Films with (110) faces that contain nitrogen: calculated work function, density of states near the Fermi level and surface energy

Consider the 10 films with (110) faces that contain nitrogen in the table below, whose work function, density of states near the Fermi level and surface energy have been obtained from PBEsol calculations run in GPAW 26.7.0.

```
crystal         crystal structure    film  work function (eV)  DOS within 0.2 eV of the Fermi level (states/eV per atom)  surface energy (J/m²)
HfTiN(110)                 Pmn2_1   8.0 Å               3.147                                                        1.0                   2.68
Hf3AlN(110)                  Cmcm   6.3 Å               3.583                                                        1.0                   2.42
TiN(110)                rock salt   5.9 Å               3.325                                                        0.5                   3.05
TaMo2SbN2(110)               P4mm   6.5 Å               4.588                                                        0.5                   1.19
ZrTi2CN2(110)                I4mm   4.4 Å               2.759                                                        0.5                   1.71
ZrTiN2(110)                P4/mmm   6.6 Å               2.488                                                        0.4                   1.47
ZrNbCN(110)                P4/mmm   9.0 Å               3.083                                                        0.4                   1.66
ZrHfN2(110)                P4/mmm  11.3 Å               2.355                                                        0.3                   1.65
Ti2CN(110)                 P4/mmm  10.6 Å               3.514                                                        0.3                   1.66
InN(110)                rock salt   9.8 Å               4.469                                                        0.1                   1.76
```

The work function does not follow the surface energy in any obvious way here. Averaging the work function over the 4 crystals that contain zirconium gives 2.671 eV, compared with 3.771 eV for the rest. Compare ZrHfN2(110) and Ti2CN(110). Their surface energy is almost equal (1.65 J/m² and 1.66 J/m²), while the work function is 2.355 eV for the first and 3.514 eV for the second. Of all the crystals in the table, TaMo2SbN2(110) has the largest work function, 4.588 eV, and ZrHfN2(110) the smallest, 2.355 eV.